Results for films that contain niobium: surface energy, ionisation energy, minimum direct gap and electron affinity

The table below lists the surface energy, ionisation energy, minimum direct gap and electron affinity of 14 films that contain niobium, calculated with r2SCAN in VASP.

| crystal | crystal structure | film | surface energy (J/m²) | ionisation energy (eV) | minimum direct gap (eV) | electron affinity (eV) |
|---|---|---|---|---|---|---|
| NbN(110) | I4_1md | 6.1 Å | 3.0 | 2.932 | 0.423 | 2.63 |
| LiNbO2(11-20) | P6_3/mmc | 4.3 Å | 2.4 | 2.981 | 0.425 | 2.77 |
| MgNb2S4(100) | Pnnm | 5.7 Å | 1.2 | 4.159 | 0.522 | 3.69 |
| NbSi2BiO8(100) | I-4m2 | 6.8 Å | 0.6 | 6.911 | 2.545 | 4.40 |
| TaNbO5(010) | P2_1/m | 5.7 Å | 0.8 | 6.441 | 2.918 | 3.71 |
| Ba2YNbO6(110) | Fm-3m | 12.0 Å | 1.4 | 5.405 | 2.950 | 2.46 |
| NbInO4(001) | P2/c | 10.3 Å | 1.4 | 7.040 | 3.154 | 3.90 |
| NbBiO4(110) | Cmc2_1 | 3.8 Å | 0.4 | 7.211 | 3.535 | 3.76 |
| MgTaNbO6(100) | P-42_1m | 4.7 Å | 1.1 | 8.290 | 3.572 | 4.78 |
| Li2TaNbO6(11-20) | R-3 | 10.3 Å | 1.2 | 7.310 | 3.665 | 3.64 |
| Sc2TaNbO8(001) | Immm | 6.8 Å | 0.5 | 7.338 | 3.691 | 3.87 |
| YNbO4(010) | C2/c | 16.4 Å | 1.3 | 7.412 | 3.913 | 3.59 |
| NbAlO4(010) | Pbcn | 5.6 Å | 0.9 | 7.761 | 4.413 | 3.43 |
| LaNbO4(001) | I4_1/a | 8.8 Å | 0.8 | 7.139 | 4.436 | 2.73 |

There was a general trend in the table for the minimum direct gap to be larger when the ionisation energy was higher. MgTaNbO6(100) and LaNbO4(001) went against the tendency. The ionisation energy was higher for MgTaNbO6(100) (8.290 eV) than for LaNbO4(001) (7.139 eV), while the minimum direct gap of MgTaNbO6(100) (3.572 eV) was smaller than that of LaNbO4(001) (4.436 eV). The ionisation energy ranged from 2.932 eV for NbN(110) to 8.290 eV for MgTaNbO6(100).